With r2SCAN in VASP 6.6.1, we calculate the maximum atomic spin moment and band gap on the k-point mesh of 12 crystals of four elements and list them below. PBE+U supplies the relaxed structures on which these calculations rest. A gap below 0.1 eV counts as zero. The formula gives the mean atomic mass directly, independent of the calculations.

```
crystal             max. spin moment of an atom (μB)  gap on the k-point mesh (eV)  mean atomic mass (u)
MgV4CoO8 (Cm)                                    2.6                          0.00                    30
Ba2CaMn3O9 (Cmm2)                                2.9                          0.00                    42
InCo2AsO6 (R3)                                   2.6                          0.00                    40
Sr2NiBiO5 (Ima2)                                 1.6                          0.00                    58
Li3V3ZnO8 (C2/m)                                 1.4                          0.10                    24
Li5Cr5Fe2O12 (C2)                                3.6                          0.17                    25
Li2Cr3WO8 (Cmc2_1)                               2.9                          0.25                    34
CaCrCuF6 (P-31c)                                 2.9                          0.42                    30
NiPbAsO4 (P-1)                                   1.0                          0.83                    58
SrCr2Ge2O8 (P-3)                                 2.8                          1.50                    36
CrTlSe2O8 (C2/m)                                 2.9                          2.20                    45
CaZnNiF6 (P-31c)                                 1.8                          3.57                    31
```

Here the maximum atomic spin moment gives no clear guide to the band gap on the k-point mesh. Such calculations say nothing about whether each crystal can be made. Some of the crystals listed exist only on paper.